We list 6 crystals of space group P2_1 in the table below. Each row shows the band gap, lattice parameter c and density of one crystal. These values were computed with rSCAN in VASP 6.6.1.

| crystal | band gap (eV) | c (Å) | density (g/cm³) |
|---|---|---|---|
| FeCoSiGe | 0.000 | 4.53 | 7.8 |
| IrMoGe2 | 0.000 | 5.09 | 11.8 |
| SiCO4 | 7.302 | 4.47 | 2.7 |
| SiGeO4 | 5.194 | 5.10 | 3.0 |
| SnSiO4 | 3.801 | 5.28 | 3.3 |
| RuMoGe2 | 0.000 | 4.94 | 9.6 |

Among these crystals, the density is highest for IrMoGe2 (11.8 g/cm³). It is lowest for SiCO4 (2.7 g/cm³). In most cases, the crystal with the larger band gap has the lower density. Consider the 3 crystals that contain oxygen. Their density has a mean of 3.0 g/cm³. The other crystals have a mean density of 9.7 g/cm³.